**Linear thermal expansion coefficient at 300 K and density for a set of crystals of space group F-43m**

For 7 crystals of space group F-43m, linear thermal expansion coefficient at 300 K and density were computed at the PBEsol level using VASP and are summarized in the table.

| crystal | linear thermal expansion at 300 K (×10⁻⁶/K) | density (g/cm³) |
|---|---|---|
| TaNbW2 | 5.3 | 16.2 |
| TaNbRuW | 5.8 | 14.6 |
| MgAgPdSn | 21.1 | 8.5 |
| AlNiCu2 | 13.6 | 7.6 |
| Be5Pt | 9.8 | 7.6 |
| Li2ZnGe | 24.0 | 4.5 |
| Na2LiPb | 40.5 | 4.3 |

In most cases the density is lower where the linear thermal expansion coefficient at 300 K is larger. For MgAgPdSn and Be5Pt the trend does not hold: MgAgPdSn has the larger linear thermal expansion coefficient at 300 K (21.1 ×10⁻⁶/K, 9.8 ×10⁻⁶/K for Be5Pt), and its density of 8.5 g/cm³ is higher than the 7.6 g/cm³ of Be5Pt.